The band gaps in this table belong to 13 crystals that contain cadmium and result from calculations with GLLB-SC in GPAW 26.7.0. You start from structures that were already relaxed with PBEsol. Unlike the other columns, the mean atomic mass comes from the chemical formula, not from a calculation.

| crystal | structure | band gap (eV) | mean atomic mass (u) |
|---|---|---|---|
| CaCd2Sb2 | P-3m1 | 0.4 | 102 |
| CdHgS2 | R3m | 1.0 | 94 |
| Cd7HgSe8 | Cm | 1.2 | 101 |
| ZnCdHg2S4 | P3m1 | 1.2 | 88 |
| ZnCdHg2S4 | Pm | 1.2 | 88 |
| ZnCd2Te3 | P3m1 | 1.4 | 112 |
| CdS | NiAs type | 1.8 | 72 |
| Ga2CdTe4 | I-4 | 1.9 | 109 |
| Zn6CdHgS8 | P3m1 | 1.9 | 60 |
| Cd4SeS3 | Pm | 2.1 | 78 |
| Mg3CdTe3Se | Pmm2 | 3.2 | 81 |
| ZnCd2F6 | Immm | 6.2 | 45 |
| Li2ZnCdF6 | R3 | 7.3 | 31 |

In general, a larger band gap goes with a lower mean atomic mass in this table. Ga2CdTe4 does not fit this tendency: its band gap is larger than that of ZnCdHg2S4 (P3m1) (1.9 eV against 1.2 eV), yet its mean atomic mass is higher, 109 u against 88 u. Li2ZnCdF6 has the largest band gap in the table, 7.3 eV, and CaCd2Sb2 has the smallest, 0.4 eV.